# Ionisation energy, electron affinity and band gap of films that contain carbon from calculation

Using GPAW 26.7.0, we computed the ionisation energy, electron affinity and band gap of 8 films that contain carbon at the HSE06@PBE level. The results are listed in the table. The structures entering the calculations were taken from an earlier relaxation with r2SCAN.

```
crystal          crystal structure   film  ionisation energy (eV)  electron affinity (eV)  band gap (eV)
K2PtC2(11-20)                P-3m1  7.8 Å                     3.4                     2.2            1.2
Rb2PtC2(11-20)               P-3m1  8.2 Å                     3.1                     1.8            1.3
Na2PtC2(11-20)               P-3m1  4.5 Å                     3.5                     2.0            1.5
Rb2PdC2(11-20)               P-3m1  5.3 Å                     2.2                     0.7            1.6
HfSiC2(11-20)                 P3m1  8.4 Å                     4.2                     2.2            2.0
SrC2(110)                   I4/mmm  8.7 Å                     5.5                     2.5            3.0
LiHC2O2(010)                   P-1  4.7 Å                     7.3                     2.8            4.4
BaMgC2O6(11-20)               R-3m  5.0 Å                     7.9                     2.1            5.8
```

In general, the ionisation energy increases with the band gap, so that a larger band gap mostly goes along with a higher ionisation energy. For Rb2PdC2(11-20) and K2PtC2(11-20) the trend is reversed: Rb2PdC2(11-20) has the larger band gap of the two (1.6 eV against 1.2 eV), while its ionisation energy is lower (2.2 eV against 3.4 eV).